# Band gaps across crystals of three elements

What follows is a table of 13 crystals of three elements. The band gaps in it were calculated at the revPBE+D3(BJ) level with CP2K. Before these calculations, the structures had been relaxed with a different method, PBE. Unlike the other columns, the mean atomic mass is simply worked out from the formula. Keep in mind that revPBE+D3(BJ) tends to give band gaps below the measured values.

| crystal | mean atomic mass (u) | band gap (eV) |
|---|---|---|
| AlPO4 (P3_121) | 20.3 | 5.82 |
| CaMgO2 (R-3m) | 24.1 | 4.31 |
| Al3GaO6 (R3) | 24.7 | 4.55 |
| AlGaO3 (R-3) | 28.9 | 3.77 |
| AlGaO3 (Cm) | 28.9 | 3.03 |
| AlGa3O6 (Cm) | 33.2 | 2.57 |
| Si2GeC (R3m) | 35.2 | 0.00 |
| GaInO3 (C2/m) | 46.5 | 1.50 |
| Ga3InN4 (Cm) | 47.5 | 0.91 |
| GaInS3 (R3c) | 56.1 | 0.15 |
| Cu2PbO2 (C2/c) | 73.3 | 0.61 |
| NaBiS2 (Fdd2) | 74.0 | 1.22 |
| Si2Ge5Sn3 (R3m) | 77.5 | 0.00 |

Averaged over the 5 crystals that contain aluminium, the band gap comes to 3.95 eV, compared with 1.09 eV for the remaining ones. On the whole, mean atomic mass and band gap move in opposite directions here. Where the mean atomic mass is higher, the band gap is usually smaller. Compare NaBiS2 with Si2GeC. Although NaBiS2 has the higher mean atomic mass, 74.0 u against 35.2 u, its band gap of 1.22 eV is larger than that of Si2GeC, 0.00 eV.